### Computed volume per atom and formation energy across crystals that contain antimony

Below are 14 crystals that contain antimony with their volume per atom and formation energy, as calculated in UPET with PET-MAD-S 1.6.

```
crystal     structure  volume per atom (Å³)  formation energy (eV/atom)
Na3SbS4         I-43m                 22.90                     −0.9607
Li4CuAuSb2        R3m                 16.64                     −0.5245
Sb4As2PNF2         Cm                 22.97                     −0.4052
CsSbI4           Cmmm                 54.90                     −0.9417
MgSnSb2           R3m                 34.83                     −0.1732
Ga3Sb2As         Imm2                 26.75                     −0.2920
Ga5Sb2As2P        R3m                 24.65                     −0.3291
GaSb        rock salt                 23.63                      0.0634
GaIn2Sb2P        C2/m                 25.98                      0.0039
La4Bi3Sb        Pm-3m                 36.41                     −1.3366
LiBeSb         P6_3mc                 16.85                     −0.3288
GaSb11             Cm                 30.15                      0.0357
Al4GaSbP4          Cm                 22.02                     −0.5542
Cs2AgSbCl6      Fm-3m                 30.74                     −1.5298
```

The volume per atom ranges from 16.64 Å³ for Li4CuAuSb2 up to 54.90 Å³ for CsSbI4. We see no clear connection between the volume per atom and the formation energy here. GaSb11 and Cs2AgSbCl6 have nearly the same volume per atom (30.15 Å³ and 30.74 Å³), but clearly different formation energies (0.0357 eV/atom and −1.5298 eV/atom).